We calculated distance to the site's neighbours and change in volume per atom for 10 point defects in crystals that contain aluminium with PET-MAD-S 1.6, using UPET, and put the results in the table below.

```
crystal      crystal structure                                                                 defect  mean distance to neighbours (Å)  change in volume (%)
Al3Ag                     Cmmm                                             Cu-doped, cell of 32 atoms                           2.7775                  −1.1
YAl4GaN6                    Cm                                             Si-doped, cell of 24 atoms                           1.8324                  −0.8
AlAgTe2                   R-3m                                             Sb-doped, cell of 28 atoms                           2.8413                  −0.5
Al7Pt3                   Im-3m                                                               3.57% Ge                           2.6000                  −0.1
Al4C3                     C2/m  Ge-doped, +1.2% biaxial strain in the (11-20) plane, cell of 28 atoms                           2.0089                  −0.1
GaAlSb2                    R3m                                             Cd-doped, cell of 28 atoms                           2.7749                   1.1
Al3Ga3As4P2                 Cm                                                               11.1% Hg                           2.5728                   1.1
Al                         hcp                                                               3.12% In                           2.9193                   2.0
Al2AsP                     R3m                                                                 25% Sn                           2.5632                   3.5
Al2In2PN3                 Pmm2                                                               8.33% Ge                           2.3723                   5.3
```

The largest distance to the site's neighbours in the table belongs to Al with 3.12% In, at 2.9193 Å, and the smallest to Si-doped YAl4GaN6, at 1.8324 Å. Sorting by change in volume per atom doesn't put distance to the site's neighbours in any recognisable order here.